# Crystals of space group P-4m2 that contain carbon: formation energy, Fermi velocity, minimum optical phonon frequency and density of states near the Fermi level

Calculations with PBEsol in VASP 6.6.1 were carried out for 6 crystals of space group P-4m2 that contain carbon. The table gives the resulting formation energy, Fermi velocity, minimum optical phonon frequency and density of states near the Fermi level.

```
crystal  formation energy (eV/atom)  mean Fermi velocity (×10⁵ m/s)  min. optical phonon at Γ (cm⁻¹)  DOS within 0.2 eV of the Fermi level (states/eV per atom)
HfTaC2                      -0.2108                           6.018                              126                                                        0.3
Al2TeC                      -0.0185                           4.360                              140                                                        0.2
TiVC2                       -0.0185                           3.786                              208                                                        0.5
TaNbC2                      -0.0157                           6.059                              128                                                        0.4
NbSiC2                       0.2376                           3.516                              191                                                        0.6
MoSiC2                       0.4147                           3.919                              193                                                        0.7
```

Of the crystals in the table, MoSiC2 has the highest density of states near the Fermi level (0.7 states/eV per atom) and Al2TeC the lowest (0.2 states/eV per atom). A higher formation energy generally goes together with a higher density of states near the Fermi level in this table. Al2TeC and HfTaC2 run against this tendency. Al2TeC has the higher formation energy of the two (-0.0185 eV/atom against -0.2108 eV/atom), yet its density of states near the Fermi level is lower (0.2 states/eV per atom against 0.3 states/eV per atom).